Computed formation energy and volume per atom for crystals that contain lanthanum

We calculated the formation energy and volume per atom of 9 crystals that contain lanthanum with r2SCAN, using the unnamed code, and collected the results in this table. The mean atomic mass is taken from the formula rather than from the calculations.

| crystal | structure | mean atomic mass (u) | formation energy (eV/atom) | volume per atom (Å³) |
|---|---|---|---|---|
| LaAl3Pd | I4mm | 65.26 | −0.755 | 20.4 |
| La3YAl4O12 | Im-3m | 40.28 | −3.590 | 10.6 |
| La2TiZnO6 | Fm-3m | 48.71 | −3.185 | 12.1 |
| La2NiSiTe6 | P4/mmm | 113.02 | −0.618 | 28.8 |
| KLaRu2O6 | Amm2 | 47.61 | −1.848 | 12.2 |
| La4SeS3 | Pm-3m | 91.35 | −2.396 | 26.3 |
| LaTiO3 | I4/mcm | 46.95 | −3.504 | 12.2 |
| CaLa3Sn2 | P-3m1 | 115.70 | −0.682 | 32.0 |
| Cs3La2LuS6 | C2/m | 86.99 | −2.159 | 31.2 |

Crystals with a higher formation energy tend to have a higher mean atomic mass as well. LaAl3Pd doesn't follow this tendency: its formation energy is higher than that of La4SeS3 (−0.755 eV/atom against −2.396 eV/atom), yet its mean atomic mass is lower (65.26 u against 91.35 u). Among these, La2NiSiTe6 has the highest formation energy (−0.618 eV/atom) and La3YAl4O12 has the lowest formation energy (−3.590 eV/atom).